Effective hole mass, minimum direct gap and bulk modulus of 11 crystals that contain silicon, from r2SCAN calculations in VASP.

| crystal | structure | hole mass (mₑ) | minimum direct gap (eV) | bulk modulus (GPa) |
|---|---|---|---|---|
| Mg2Si | antifluorite | 0.26 | 2.5 | 59.21 |
| Si2SnC3 | P6_3mc | 0.56 | 2.8 | 187.53 |
| MgSiAsP | I2_12_12_1 | 0.32 | 1.6 | 72.73 |
| SiC | wurtzite | 0.70 | 4.5 | 228.30 |
| Si5Sn3 | P-43m | 0.16 | 0.8 | 70.70 |
| Cu2HgSiS4 | I-42m | 0.46 | 0.7 | 81.00 |
| CrSi2 | P6_422 | 1.15 | 0.8 | 219.75 |
| MgSiP2 | I-42d | 0.37 | 1.6 | 80.02 |
| SnSiO4 | Cmmm | 1.37 | 3.0 | 259.69 |
| HfSi2SnO8 | Cmmm | 1.52 | 3.6 | 264.53 |
| SiC | zinc blende | 0.48 | 5.1 | 227.08 |

Crystals with a larger effective hole mass mostly have a higher bulk modulus. Against the trend, Mg2Si has a larger effective hole mass than Si5Sn3, 0.26 mₑ against 0.16 mₑ, while its bulk modulus of 59.21 GPa is lower than the 70.70 GPa of Si5Sn3. For the 3 crystals that contain magnesium, the mean bulk modulus is 70.65 GPa, compared with 192.32 GPa for the rest.